## Computed values of density, volume per atom and formation energy for crystals of space group Cm

For this report I calculated the density, volume per atom and formation energy of 8 crystals of space group Cm with PBEsol, using VASP, and the results are collected in the table. Unlike the other columns, the mean atomic mass comes from the formula and not from the calculations.

| crystal | density (g/cm³) | mean atomic mass (u) | volume per atom (Å³) | formation energy (eV/atom) |
|---|---|---|---|---|
| YSc2In2N5 | 6.4 | 48 | 12.386 | −1.12 |
| Al3InBi3As | 6.1 | 112 | 30.728 | 0.01 |
| AlIn4SbAs5P | 5.1 | 84 | 27.435 | −0.10 |
| Nb2B2S7O | 3.8 | 37 | 16.193 | −0.80 |
| CrCdTe2 | 5.6 | 105 | 31.188 | 0.03 |
| Zn3CdSe4 | 5.4 | 78 | 23.842 | −0.62 |
| InPN2O | 4.8 | 38 | 13.242 | −0.62 |
| AlInBN3 | 5.3 | 32 | 10.068 | −0.69 |

- Of all the crystals in the table, CrCdTe2 has the highest formation energy (0.03 eV/atom) and YSc2In2N5 the lowest (−1.12 eV/atom).
- When I compared the volume per atom with the formation energy, a larger volume per atom was most of the time linked to a higher formation energy.
- An example that breaks the pattern is YSc2In2N5 compared with AlInBN3. Its volume per atom (12.386 Å³) is larger than that of AlInBN3 (10.068 Å³), and still its formation energy (−1.12 eV/atom) is lower than the −0.69 eV/atom of AlInBN3.